**Table of volume per atom and minimum direct gap for crystals that contain magnesium**

For 15 crystals that contain magnesium, the volume per atom and minimum direct gap were calculated with optB88-vdW using SIESTA 5.4.2. The results are given in the table. The column of mean atomic masses follows from the formulas and requires no calculation of the crystals. Calculations of this kind do not establish whether all of these crystals can be synthesized. Some of them exist only as computed structures.

<table>
<tr><th>crystal</th><th>structure</th><th>volume per atom (Å³)</th><th>minimum direct gap (eV)</th><th>mean atomic mass (u)</th></tr>
<tr><td>K2MgI4</td><td>I4/mmm</td><td>40.48</td><td>2.78</td><td>87.16</td></tr>
<tr><td>MgCdTe2</td><td>P3m1</td><td>35.32</td><td>1.27</td><td>97.98</td></tr>
<tr><td>MgCdTe2</td><td>P-4m2</td><td>35.26</td><td>1.40</td><td>97.98</td></tr>
<tr><td>MgCdTe2</td><td>R3m</td><td>35.24</td><td>1.25</td><td>97.98</td></tr>
<tr><td>Mg5Se2S3</td><td>R3m</td><td>24.82</td><td>2.82</td><td>37.56</td></tr>
<tr><td>Mg2InCuS4</td><td>I-42m</td><td>22.72</td><td>1.14</td><td>44.40</td></tr>
<tr><td>Mg2ScCuS4</td><td>I-42m</td><td>22.33</td><td>2.31</td><td>35.67</td></tr>
<tr><td>Mg2ZrGeN4</td><td>Cm</td><td>15.74</td><td>0.18</td><td>33.56</td></tr>
<tr><td>K2MgF4</td><td>I4/mmm</td><td>14.91</td><td>6.77</td><td>25.50</td></tr>
<tr><td>Ba2MgWO6</td><td>Fm-3m</td><td>13.60</td><td>2.84</td><td>57.88</td></tr>
<tr><td>Mg2SnO4</td><td>spinel</td><td>11.80</td><td>1.77</td><td>33.05</td></tr>
<tr><td>MgCdO2</td><td>Pmmn</td><td>11.61</td><td>1.55</td><td>42.18</td></tr>
<tr><td>MgSiO3</td><td>C2/c</td><td>11.01</td><td>4.70</td><td>20.08</td></tr>
<tr><td>Mg2TiO4</td><td>spinel</td><td>10.82</td><td>4.45</td><td>22.92</td></tr>
<tr><td>Mg3ZnO4</td><td>C2/m</td><td>9.73</td><td>3.63</td><td>25.29</td></tr>
</table>

A larger volume per atom is mostly accompanied by a higher mean atomic mass in this table. Although the volume per atom of Mg5Se2S3 (24.82 Å³) is larger than that of Ba2MgWO6 (13.60 Å³), the mean atomic mass of Mg5Se2S3 (37.56 u) is lower than that of Ba2MgWO6 (57.88 u). A mean volume per atom of 35.27 Å³ is found for the 3 crystals that contain tellurium, and one of 17.46 Å³ for the rest.